## Table of electron affinity, mean nearest-neighbour distance, band gap and surface energy for films that contain oxygen

The electron affinity, mean nearest-neighbour distance, band gap and surface energy in this table belong to 12 films that contain oxygen and result from calculations with PBEsol in the unnamed plane-wave code.

| crystal | crystal structure | film | electron affinity (eV) | mean nearest-neighbour distance (Å) | band gap (eV) | surface energy (J/m²) |
|---|---|---|---|---|---|---|
| CaSO4(100) | Cmcm | 3.5 Å | 2.0 | 1.632 | 5.193 | 0.36 |
| LaNbO4(110) | C2/c | 4.9 Å | 2.8 | 1.916 | 4.237 | 0.91 |
| SiGeO4(110) | C222_1 | 10.0 Å | 4.3 | 1.661 | 3.760 | 1.03 |
| ZrHfO4(100) | Pmmn | 8.9 Å | 2.1 | 2.050 | 3.070 | 1.56 |
| CaO2(010) | C2/c | 3.5 Å | 2.3 | 1.726 | 2.918 | 0.97 |
| SnO2(010) | Pbca | 4.8 Å | 5.8 | 1.978 | 2.409 | 1.12 |
| AlBiO3(11-20) | R3c | 5.4 Å | 2.1 | 1.866 | 2.327 | 0.76 |
| TiO2(100) | P2_1/c | 14.1 Å | 5.3 | 1.881 | 2.276 | 1.22 |
| Ta2O5(010) | Pmmn | 19.5 Å | 4.6 | 1.916 | 1.011 | 0.75 |
| GeO2(10-11) | P3_121 | 3.4 Å | 6.1 | 1.854 | 0.890 | 1.11 |
| In2O3(11-20) | R-3c | 8.3 Å | 5.9 | 2.094 | 0.724 | 1.36 |
| AlInCu2O4(10-10) | P-3m1 | 10.6 Å | 4.5 | 1.878 | 0.460 | 0.54 |

Of all entries, CaSO4(100) shows the largest band gap (5.193 eV) and AlInCu2O4(10-10) the smallest (0.460 eV). The band gap and the electron affinity mostly move in opposite directions: where the band gap is larger, the electron affinity is usually smaller. SiGeO4(110) and AlBiO3(11-20) go against the tendency. The band gap of SiGeO4(110) is larger (3.760 eV, compared with 2.327 eV), and still its electron affinity is larger: 4.3 eV compared with 2.1 eV. Compare SnO2(010) and AlInCu2O4(10-10) as well. Of the two, SnO2(010) shows the larger band gap, 2.409 eV against 0.460 eV, and still its electron affinity of 5.8 eV is larger than the 4.5 eV of AlInCu2O4(10-10).